**Longitudinal speed of sound, band gap, bulk modulus and mean nearest-neighbour distance of crystals that contain oxygen**

Each row is one of 7 crystals that contain oxygen. The columns give the longitudinal speed of sound, band gap, bulk modulus and mean nearest-neighbour distance. These were calculated in the unnamed code with PBE.

| crystal | structure | longitudinal speed of sound (km/s) | band gap (eV) | bulk modulus (GPa) | mean nearest-neighbour distance (Å) |
|---|---|---|---|---|---|
| ReO3 | ReO3 type | 7.6 | 0.000 | 242.92 | 1.89 |
| CaNbO3 | cubic perovskite | 7.5 | 0.000 | 178.50 | 2.18 |
| GeSnO4 | Cmmm | 7.1 | 0.669 | 188.67 | 1.95 |
| ZnGe2O5 | Cmcm | 6.8 | 1.231 | 166.17 | 1.89 |
| La2Al3BiO9 | P-3m1 | 7.0 | 2.873 | 190.10 | 2.06 |
| Y2O3 | P-3m1 | 6.0 | 4.166 | 139.43 | 2.28 |
| HfO2 | Pca2_1 | 5.7 | 4.365 | 196.51 | 2.07 |

The longitudinal speed of sound ranges from 5.7 km/s for HfO2 to 7.6 km/s for ReO3. The band gap and the longitudinal speed of sound tend to move in opposite directions. A larger band gap mostly goes with a lower longitudinal speed of sound. Compare La2Al3BiO9 and ZnGe2O5. La2Al3BiO9 has a larger band gap, 2.873 eV against 1.231 eV. Yet its longitudinal speed of sound is higher, 7.0 km/s against 6.8 km/s.